### Maximum atomic spin moments of crystals that contain rhodium

Here are 15 crystals that contain rhodium together with their maximum atomic spin moments. These values are calculated, not measured: the method is PBE, and the program is GPAW 26.7.0. Before these calculations, the crystal structures had been relaxed with PBEsol. One column is different: the mean atomic mass is simply taken from the formula of each crystal.

| crystal | structure | mean atomic mass (u) | max. spin moment of an atom (μB) |
|---|---|---|---|
| AlCoNiRh | I-4m2 | 61.88 | 1.247 |
| CoRh | Pm | 80.92 | 1.736 |
| Cu2PtRh | P4/mmm | 106.27 | 0.295 |
| CoRh | R-3m | 80.92 | 1.737 |
| CoRh | Cmcm | 80.92 | 1.765 |
| Co3Rh3W2 | Amm2 | 106.65 | 0.627 |
| Ni4Rh | Immm | 67.54 | 0.727 |
| CoRh | CsCl type | 80.92 | 2.026 |
| Al2Co2CuRh | P-4m2 | 56.38 | 1.650 |
| Co2NiRh | P3m1 | 69.87 | 1.753 |
| FeCoPdRh | Pmmm | 81.03 | 2.885 |
| CoRh | WC type | 80.92 | 1.859 |
| MnCrCoRh | P4/nmm | 67.19 | 3.160 |
| Co4Rh | Immm | 67.73 | 1.744 |
| CoRh | Fd-3m | 80.92 | 1.860 |

Reading down the maximum atomic spin moment column, MnCrCoRh has the largest value at 3.160 μB, and Cu2PtRh has the smallest at 0.295 μB. In this set of crystals, knowing the mean atomic mass tells us little about the maximum atomic spin moment. Compare MnCrCoRh and Co4Rh. Their mean atomic mass is nearly the same (67.19 u and 67.73 u), but their maximum atomic spin moment differs clearly: 3.160 μB against 1.744 μB.